**Computed elastic constant C33 and basal-plane phonon-limited resistivity at 300 K in a set of crystals that contain vanadium**

This table holds calculated elastic constant C33 and basal-plane phonon-limited resistivity at 300 K for 6 crystals that contain vanadium. The method was PBEsol, and the unnamed program.

| crystal | structure | C33 (GPa) | basal-plane phonon-limited resistivity at 300 K (μΩ cm) |
|---|---|---|---|
| Nb3VCN3 | P3m1 | 809.2 | 19.57 |
| V3WSi2C2 | P3m1 | 346.7 | 30.76 |
| TiVSi | P4/nmm | 350.5 | 24.36 |
| TiVMoC2 | R3m | 455.9 | 19.91 |
| TaNbVN3 | P-6 | 663.8 | 20.53 |
| VW2N3 | R32 | 855.1 | 15.55 |

The basal-plane phonon-limited resistivity at 300 K ranges from 15.55 μΩ cm for VW2N3 to 30.76 μΩ cm for V3WSi2C2. A higher elastic constant C33 mostly goes together with a lower basal-plane phonon-limited resistivity at 300 K in this table. One departure from this concerns TaNbVN3 and TiVMoC2. Although the elastic constant C33 of TaNbVN3 is higher, at 663.8 GPa against 455.9 GPa, its basal-plane phonon-limited resistivity at 300 K is higher, at 20.53 μΩ cm against 19.91 μΩ cm.